This table covers 11 films that contain nickel. It shows surface energy and density of states near the Fermi level. Each value is a PBEsol result from GPAW.

| crystal | crystal structure | film | surface energy (J/m²) | DOS within 0.2 eV of the Fermi level (states/eV per atom) |
|---|---|---|---|---|
| CoNiB(010) | Ima2 | 4.9 Å | 3.2 | 1.04 |
| HfNi4W(100) | C2/m | 15.6 Å | 2.6 | 0.63 |
| Fe3NiP2(100) | Pmn2_1 | 5.3 Å | 2.4 | 0.95 |
| NiCu(110) | P4/nmm | 3.5 Å | 2.2 | 1.39 |
| MnNi(110) | CsCl type | 6.1 Å | 2.1 | 0.82 |
| Ni3Ge(111) | Cu3Au type | 4.1 Å | 1.9 | 1.48 |
| Al3NiRu(110) | I4mm | 6.5 Å | 1.8 | 0.46 |
| YNi2P2(100) | I4/mmm | 7.7 Å | 1.7 | 0.52 |
| NiPdGe2(010) | Pmc2_1 | 12.0 Å | 1.7 | 0.47 |
| GaNi2As(010) | Pmc2_1 | 5.7 Å | 1.6 | 0.58 |
| In3Ni2(0001) | P-3m1 | 10.5 Å | 1.2 | 0.45 |

- In most cases, the density of states near the Fermi level is higher when the surface energy is higher. This is a tendency, not a law.
- Take HfNi4W(100) and Ni3Ge(111). HfNi4W(100) has the higher surface energy, 2.6 J/m² against 1.9 J/m². But its density of states near the Fermi level is lower, 0.63 states/eV per atom against 1.48 states/eV per atom.
- The highest surface energy belongs to CoNiB(010) (3.2 J/m²). The lowest surface energy belongs to In3Ni2(0001) (1.2 J/m²).